### Aluminium interstitials: maximum shift of a host atom and defect formation energy

This table contains calculated values of maximum shift of a host atom and defect formation energy for 11 aluminium interstitials. The calculations used PET-OMat-S+D3(BJ) and were carried out in UPET.

```json
[
  {"crystal": "AlSb", "crystal structure": "Cmc2_1", "defect": "Al interstitial, −1% biaxial strain in the (10-10) plane, cell of 33 atoms", "max. shift of a host atom (Å)": 0.086, "defect formation energy (eV)": 1.9},
  {"crystal": "AlN", "crystal structure": "wurtzite", "defect": "Al interstitial, cell of 49 atoms", "max. shift of a host atom (Å)": 0.835, "defect formation energy (eV)": 8.4},
  {"crystal": "Al2TeSe", "crystal structure": "R3m", "defect": "Al interstitial, cell of 53 atoms", "max. shift of a host atom (Å)": 1.695, "defect formation energy (eV)": 1.4},
  {"crystal": "AlAs", "crystal structure": "wurtzite", "defect": "Al interstitial, cell of 49 atoms", "max. shift of a host atom (Å)": 0.119, "defect formation energy (eV)": 3.4},
  {"crystal": "AlIn4As4P", "crystal structure": "R3m", "defect": "Al interstitial, cell of 31 atoms", "max. shift of a host atom (Å)": 0.115, "defect formation energy (eV)": 2.2},
  {"crystal": "AlGaPN", "crystal structure": "Pmn2_1", "defect": "Al interstitial, cell of 33 atoms", "max. shift of a host atom (Å)": 1.640, "defect formation energy (eV)": 2.2},
  {"crystal": "AlInCdO4", "crystal structure": "Imma", "defect": "Al interstitial, cell of 29 atoms", "max. shift of a host atom (Å)": 1.613, "defect formation energy (eV)": 0.8},
  {"crystal": "Al2O3", "crystal structure": "R3m", "defect": "Al interstitial, cell of 36 atoms", "max. shift of a host atom (Å)": 2.113, "defect formation energy (eV)": 6.2},
  {"crystal": "Al5GaSb6", "crystal structure": "P3m1", "defect": "Al interstitial, cell of 49 atoms", "max. shift of a host atom (Å)": 2.568, "defect formation energy (eV)": 1.2},
  {"crystal": "Al3BN4", "crystal structure": "Cmc2_1", "defect": "Al interstitial, cell of 33 atoms", "max. shift of a host atom (Å)": 0.951, "defect formation energy (eV)": 5.6},
  {"crystal": "AlIn7N8", "crystal structure": "P-42m", "defect": "Al interstitial, cell of 33 atoms", "max. shift of a host atom (Å)": 0.273, "defect formation energy (eV)": 2.4}
]
```

From these data, no systematic connection between maximum shift of a host atom and defect formation energy can be stated. Mean defect formation energy: 4.7 eV for the 4 crystals that contain nitrogen, 2.4 eV for the remaining crystals.